**Calculated effective hole mass, Young's modulus and band gap of crystals that contain sulfur**

Unnamed-code calculations with rVV10 gave the effective hole mass, Young's modulus and band gap of the 10 crystals that contain sulfur tabulated below.

| crystal | structure | hole mass (mₑ) | Young's modulus (GPa) | band gap (eV) |
|---|---|---|---|---|
| Pd2SiGeS6 | Cm | 1.00 | 34.34 | 1.035 |
| SiGe3S8 | I-42m | 1.18 | 46.01 | 0.747 |
| Ga4SeS3 | Cm | 0.29 | 50.12 | 0.913 |
| Ge2SeS | P1 | 0.51 | 41.22 | 1.088 |
| Si3GeS8 | I-42m | 0.98 | 49.88 | 0.960 |
| SiGeS4 | I4_1/a | 1.00 | 47.41 | 0.755 |
| Ga2SeS4 | C2/m | 0.75 | 35.94 | 1.178 |
| Pt2Sn3S10 | C2/m | 0.65 | 55.01 | 0.978 |
| Ge4Se3S | R3m | 0.20 | 55.60 | 0.440 |
| Ga2S5 | C2/m | 0.97 | 36.67 | 1.229 |

Band gap and Young's modulus tend to run opposite ways: a larger band gap mostly means a lower Young's modulus. Against this, Pt2Sn3S10 has a larger band gap than SiGe3S8 (0.978 eV against 0.747 eV) but a higher Young's modulus (55.01 GPa against 46.01 GPa).